### Calculated effective hole mass and minimum direct gap of sheets that contain selenium

For 10 sheets that contain selenium, this entry gives effective hole mass and minimum direct gap as obtained from rVV10 calculations in the unnamed code.

<table>
<tr><th>crystal</th><th>form</th><th>hole mass (mₑ)</th><th>minimum direct gap (eV)</th></tr>
<tr><td>HfIn2Se3</td><td>2 layers</td><td>0.496</td><td>0.40</td></tr>
<tr><td>ZrHf2Se4S2</td><td>single layer</td><td>0.207</td><td>1.41</td></tr>
<tr><td>GeSe</td><td>2 layers</td><td>0.276</td><td>1.08</td></tr>
<tr><td>ScSbTe2Se</td><td>single layer</td><td>0.204</td><td>1.06</td></tr>
<tr><td>Ag2WSe4</td><td>single layer</td><td>0.488</td><td>1.28</td></tr>
<tr><td>PbSeO3</td><td>2 layers</td><td>3.375</td><td>3.09</td></tr>
<tr><td>GeSnSeS</td><td>4 layers</td><td>0.457</td><td>0.93</td></tr>
<tr><td>In2SeS</td><td>4 layers</td><td>1.978</td><td>0.53</td></tr>
<tr><td>PbAs2Te2Se2</td><td>2 layers</td><td>0.390</td><td>0.48</td></tr>
<tr><td>Al2Se5</td><td>2 layers</td><td>0.696</td><td>1.44</td></tr>
</table>

Sorting the table by minimum direct gap does not bring the effective hole masses into any clear order. Of the crystals listed, PbSeO3 has the largest minimum direct gap, 3.09 eV, and HfIn2Se3 the smallest, 0.40 eV.